For 9 crystals that contain ruthenium, the mean nearest-neighbour distance, density and formation energy given here were calculated with r2SCAN, using VASP.

```
crystal,mean nearest-neighbour distance (Å),density (g/cm³),formation energy (eV/atom)
Ti3Ru4 (I4/mmm),2.5758,8.90,-0.30
TaCo3Ru3Mo (P-4m2),2.6298,12.12,-0.02
TiRu5W4 (P4/mmm),2.6896,14.53,-0.04
Ru2Si (Pnma),2.4459,9.78,-0.40
Co2NiRuSi8 (R3m),2.2949,5.28,-0.38
Al2RhRu (Pm),2.5635,8.12,-1.00
Ru2W3Si10 (C2/m),2.4998,8.63,-0.28
Al3Cu3Ru4 (C2/m),2.5109,8.67,-0.19
AlRu (CsCl type),2.5845,8.00,-0.73
```

The highest formation energy in the table belongs to TaCo3Ru3Mo (−0.02 eV/atom), the lowest to Al2RhRu (−1.00 eV/atom). A tendency can be seen for the density to be higher in those crystals whose formation energy is higher. The tendency does not hold for Ru2W3Si10 and Ru2Si. With a formation energy of −0.28 eV/atom, Ru2W3Si10 exceeds Ru2Si (−0.40 eV/atom) in this respect, but its density of 8.63 g/cm³ is lower than that of Ru2Si, which is 9.78 g/cm³. The 3 crystals that contain aluminium have a mean formation energy of −0.64 eV/atom, against −0.24 eV/atom for the remaining entries.